### A worked example: density and mean nearest-neighbour distance in crystals of space group Cm

We calculated the density and mean nearest-neighbour distance of 10 crystals of space group Cm with PBE+D3(BJ), running the calculations in VASP 6.6.1. The table gathers the results. Note the difference in origin: the mean atomic mass follows from the formula, not from the calculations.

| crystal | mean atomic mass (u) | density (g/cm³) | mean nearest-neighbour distance (Å) |
|---|---|---|---|
| GeSnBiSb3Te8 | 128 | 6.756 | 2.992 |
| BiSb3Te3SeS2 | 110 | 6.455 | 2.893 |
| HgSnSe2 | 119 | 7.533 | 2.664 |
| Pt4TeSe7 | 122 | 9.941 | 2.540 |
| TaNbSe2S2 | 83 | 6.896 | 2.497 |
| W3MoSe5S3 | 95 | 8.332 | 2.460 |
| TaMo3TeS7 | 68 | 6.156 | 2.435 |
| InB5PN5 | 22 | 2.986 | 1.549 |
| GaB5PN5 | 19 | 2.601 | 1.523 |
| AlB5PN5 | 15 | 2.114 | 1.520 |

For density, the table runs from 2.114 g/cm³ for AlB5PN5 up to 9.941 g/cm³ for Pt4TeSe7. There is a tendency here, though not a strict law. A higher density generally goes with a higher mean atomic mass. The trend breaks for W3MoSe5S3 and GeSnBiSb3Te8: W3MoSe5S3 has a higher density (8.332 g/cm³, against 6.756 g/cm³ for GeSnBiSb3Te8), but the mean atomic mass of W3MoSe5S3 is lower, at 95 u against 128 u. Why is GeSnBiSb3Te8 less dense than W3MoSe5S3 when its atoms are heavier? The answer is space: each atom in GeSnBiSb3Te8 occupies 31.36 Å³, while in W3MoSe5S3 it occupies 18.91 Å³.